# Elastic constant C44 and Debye temperature for a set of crystals of space group P-3m1

Table entries give the elastic constant C44 and Debye temperature for 7 crystals of space group P-3m1. These values come from MACE-MPA-0 calculations carried out in MACE 0.3.16.

| crystal | C44 (GPa) | elastic Debye temperature (K) |
|---|---|---|
| Nb6CN2 | 61 | 433.97 |
| Zr3HfCr2N6 | 78 | 548.89 |
| AlGa2N3 | 106 | 710.61 |
| Y2ScN3 | 133 | 684.98 |
| Hf5NbN6 | 150 | 457.81 |
| HfTi2C3 | 205 | 729.05 |
| Ti3C2N | 211 | 963.69 |

- Where the elastic constant C44 is higher, the Debye temperature is mostly higher too.
- Hf5NbN6 and AlGa2N3 run against this tendency. Hf5NbN6 has the higher elastic constant C44 (150 GPa against 106 GPa), yet its Debye temperature is lower (457.81 K against 710.61 K).
- The Debye temperature ranges from 433.97 K for Nb6CN2 to 963.69 K for Ti3C2N.